This page collects calculated density, band gap and formation energy for 9 crystals that contain antimony. The calculations were carried out in SIESTA at the PBE+D3 level. Mean atomic masses are taken from the formulas and are not results of the calculations.

```
crystal        structure  mean atomic mass (u)  density (g/cm³)  band gap (eV)  formation energy (eV/atom)
Bi2Sb2Te4SeS          Cm                 128.3             6.70          0.178                      −0.251
GaSb            wurtzite                  95.7             5.34          0.000                      −0.161
AlGa4SbAs4         I-4m2                  72.7             4.88          0.291                      −0.338
Ga4Sb2AsP             Pm                  78.5             5.04          0.000                      −0.251
Ga2InSb2P           P3m1                  88.1             5.12          0.000                      −0.195
Sb2SeSI2          Pmc2_1                 101.4             5.32          1.218                      −0.555
In3Sb3Te2SeS6         Cm                  82.4             5.22          0.285                      −0.447
GaInSb2            F-43m                 107.0             5.39          0.000                      −0.131
Al2SbAs             P3m1                  62.7             3.90          0.583                      −0.295
```

Of all crystals in the table, Al2SbAs has the lowest density (3.90 g/cm³) and Bi2Sb2Te4SeS the highest (6.70 g/cm³). A tendency can be seen for the mean atomic mass to be higher in crystals whose density is higher. This does not hold for every pair. GaSb has a higher density than Sb2SeSI2 (5.34 g/cm³ against 5.32 g/cm³), but a lower mean atomic mass (95.7 u against 101.4 u). For the densities on this page, the mean atomic mass (in u) is divided by the volume per atom (in Å³), and the result is multiplied by 1.6605 to express it in g/cm³. Among the listed crystals, 3 contain arsenic. Their mean density is 4.61 g/cm³, against 5.51 g/cm³ for the others.